Listed below are 14 crystals that contain oxygen together with their minimum direct gaps. These quantities were computed with LDA, and the calculations were run in VASP 6.6.1. The crystal structures used in these calculations had previously been relaxed with rVV10. Of the quantities listed, the mean atomic mass alone is taken from the formula and not from the calculations.

| crystal | minimum direct gap (eV) | mean atomic mass (u) |
|---|---|---|
| ZnSnO2 (P2_1/m) | 1.289 | 54.02 |
| SnPb3O4 (I4mm) | 1.705 | 100.54 |
| Ge3Sn5O8 (Cm) | 1.400 | 58.71 |
| SnPbO2 (Cmc2_1) | 1.580 | 89.48 |
| GeSnO2 (P4/nmm) | 0.808 | 55.83 |
| SrSnO2 (Cmc2_1) | 0.892 | 59.58 |
| SnO (Cmce) | 1.562 | 67.35 |
| MgGeO2 (P4/nmm) | 2.110 | 32.23 |
| AuHO2 (Pmn2_1) | 1.443 | 57.49 |
| ZnGeO2 (P4/nmm) | 2.031 | 42.50 |
| SnO (P4/nmm) | 1.904 | 67.35 |
| PbO (P4/nmm) | 2.026 | 111.60 |
| GeSn3O4 (Cm) | 1.631 | 61.59 |
| H11C23S2O2F5 (P-1) | 1.575 | 11.13 |

The mean atomic mass does not follow the minimum direct gap in any recognizable way across the crystals listed. With minimum direct gaps of 2.031 eV and 2.026 eV, ZnGeO2 and PbO are nearly alike in this respect. Their mean atomic masses, however, are 42.50 u and 111.60 u respectively. The 9 crystals that contain tin have a mean minimum direct gap of 1.419 eV, while the remaining crystals have a mean of 1.837 eV. The minimum direct gap ranges from 0.808 eV for GeSnO2 to 2.110 eV for MgGeO2.